# Band gaps of crystals that contain bromine

For 7 crystals that contain bromine, we calculated the band gaps with LDA in VASP 6.6.1, and the results are gathered in the table below. The mean atomic mass is not a calculated result. It follows directly from the chemical formula. With LDA, calculated band gaps usually fall short of measured ones.

| crystal | structure | band gap (eV) | mean atomic mass (u) |
|---|---|---|---|
| RbBr | I4/mmm | 4.0 | 83 |
| KSrBr3 | cubic perovskite | 3.5 | 73 |
| BiBrO | P4/nmm | 2.0 | 102 |
| CsGeBr3 | cubic perovskite | 1.0 | 89 |
| Cs2AgBiBr6 | Fm-3m | 0.9 | 106 |
| RbAuBr3 | cubic perovskite | 0.0 | 104 |
| CsSnBr3 | cubic perovskite | 0.0 | 98 |

There is a general tendency for the mean atomic mass to be lower in crystals whose band gap is larger. Compare Cs2AgBiBr6 with CsSnBr3. Although the band gap of Cs2AgBiBr6 (0.9 eV) is larger than that of CsSnBr3 (0.0 eV), the mean atomic mass of Cs2AgBiBr6 (106 u) is higher than that of CsSnBr3 (98 u). If we separate out the 3 crystals that contain caesium, their band gap averages 0.6 eV. For the rest, the average is 2.4 eV.